## Elemental crystals: Fermi velocity and density of states near the Fermi level

We ran PBE calculations in FLEUR for 14 elemental crystals, and the table gives their Fermi velocity and density of states near the Fermi level. Before these calculations, the structures were relaxed with PBEsol.

<table>
<tr><th>crystal</th><th>mean Fermi velocity (×10⁵ m/s)</th><th>DOS within 0.2 eV of the Fermi level (states/eV per atom)</th></tr>
<tr><td>Ni (P6/mmm)</td><td>1.61</td><td>2.0</td></tr>
<tr><td>Y (R-3m)</td><td>2.69</td><td>1.5</td></tr>
<tr><td>Ce (hcp)</td><td>2.70</td><td>2.6</td></tr>
<tr><td>Pt (hcp)</td><td>3.88</td><td>1.8</td></tr>
<tr><td>Ir (bcc)</td><td>3.91</td><td>1.7</td></tr>
<tr><td>Rb (I4/mmm)</td><td>7.31</td><td>0.9</td></tr>
<tr><td>Li (R-3m)</td><td>7.74</td><td>0.5</td></tr>
<tr><td>Mg (R-3m)</td><td>10.24</td><td>0.4</td></tr>
<tr><td>Zn (P6/mmm)</td><td>12.59</td><td>0.3</td></tr>
<tr><td>Si (I4_1/amd)</td><td>12.69</td><td>0.4</td></tr>
<tr><td>Sn (I4_1/amd)</td><td>12.93</td><td>0.5</td></tr>
<tr><td>Ag (bcc)</td><td>13.79</td><td>0.3</td></tr>
<tr><td>Au (bcc)</td><td>14.02</td><td>0.3</td></tr>
<tr><td>Al (bcc)</td><td>16.10</td><td>0.4</td></tr>
</table>

There is a tendency for the density of states near the Fermi level to be lower in crystals whose Fermi velocity is higher. The tendency does not hold for Al and Zn. The Fermi velocity of Al is higher, at 16.10 ×10⁵ m/s against 12.59 ×10⁵ m/s, but its density of states near the Fermi level is higher: 0.4 states/eV per atom against 0.3 states/eV per atom. Sn and Mg also go against the tendency. The Fermi velocity of Sn is higher, at 12.93 ×10⁵ m/s compared with 10.24 ×10⁵ m/s for Mg, but its density of states near the Fermi level is higher, with 0.5 states/eV per atom against 0.4 states/eV per atom. The Fermi velocity hardly differs between Y and Ce, at 2.69 ×10⁵ m/s and 2.70 ×10⁵ m/s, while the density of states near the Fermi level is 1.5 states/eV per atom for Y and 2.6 states/eV per atom for Ce. No crystal here exceeds the Fermi velocity of Al, which is 16.10 ×10⁵ m/s, and none falls below that of Ni, which is 1.61 ×10⁵ m/s.